This table covers 9 crystals that contain niobium. Their maximum atomic spin moments were obtained from calculations with r2SCAN in the unnamed plane-wave code. The geometries used here come from an earlier relaxation with PBEsol. The mean atomic mass is not a calculated result but follows directly from the chemical formula.

```
crystal     structure  mean atomic mass (u)  max. spin moment of an atom (μB)
NbVO4            P2_1                 34.64                             1.437
NbV2WO8          Imm2                 42.22                             1.502
Ta2NbMnO8        Imm2                 53.14                             3.913
NbAl2Co8Ag       P3m1                 60.52                             1.832
NbAl2Co8W        P3m1                 66.85                             1.529
NbVSe4         P2_1/c                 76.62                             1.653
Nb2Co2CuAg       Pmna                 79.18                             1.761
Nb2Co2CuAg       Pmma                 79.18                             1.663
Ta2NbVSe16       I422                 88.46                             1.189
```

Of all entries, the largest maximum atomic spin moment belongs to Ta2NbMnO8 (3.913 μB) and the smallest maximum atomic spin moment to Ta2NbVSe16 (1.189 μB). No consistent trend connects the maximum atomic spin moment with the mean atomic mass in this table. Although their maximum atomic spin moment is almost equal (1.502 μB for NbV2WO8, 1.529 μB for NbAl2Co8W), the two crystals differ markedly in mean atomic mass, with 42.22 u and 66.85 u. The 4 crystals that contain vanadium have a mean maximum atomic spin moment of 1.445 μB. For the others, the mean is 2.140 μB.